# Computed volume per atom and density of crystals of four elements

For 9 crystals of four elements, the volume per atom and density given below were calculated with SevenNet-l3i5 using SevenNet. Only the mean atomic mass is taken from the formula. The other values are calculated.

| crystal | structure | mean atomic mass (u) | volume per atom (Å³) | density (g/cm³) |
|---|---|---|---|---|
| NbMoCN | Pmn2_1 | 53.7 | 10.8 | 8.294 |
| WMo2TeO12 | P4 | 43.5 | 13.8 | 5.221 |
| TiMnPb2O6 | P4/mmm | 61.3 | 12.3 | 8.304 |
| BaMoP2O8 | C2/m | 35.3 | 14.9 | 3.920 |
| LaLuAl2O6 | P-3m1 | 46.4 | 12.5 | 6.156 |
| K3NaCr2O8 | P-3m1 | 26.6 | 16.8 | 2.634 |
| HfTiCrN3 | P3m1 | 53.4 | 10.0 | 8.853 |
| NbAlMoC | P-6m2 | 57.0 | 14.3 | 6.626 |
| Zr2SiPbO8 | I-4m2 | 45.5 | 12.9 | 5.850 |

The volume per atom ranges from 10.0 Å³ for HfTiCrN3 to 16.8 Å³ for K3NaCr2O8. Comparing any two crystals, the one with the larger volume per atom usually has the lower density. The tendency does not hold for NbAlMoC and Zr2SiPbO8. Although NbAlMoC has the larger volume per atom, 14.3 Å³ compared with 12.9 Å³, its density of 6.626 g/cm³ is higher than the 5.850 g/cm³ of Zr2SiPbO8. Why is NbAlMoC denser than Zr2SiPbO8 when its atoms occupy more space? The mean atomic mass of NbAlMoC, 57.0 u, is higher than the 45.5 u of Zr2SiPbO8, and since density is mass over volume per atom, this difference decides the comparison. A mean volume per atom of 13.9 Å³ holds for the 6 crystals that contain oxygen, against 11.7 Å³ for the rest. Not all of these crystals have been made, and calculations like these cannot show whether they can be.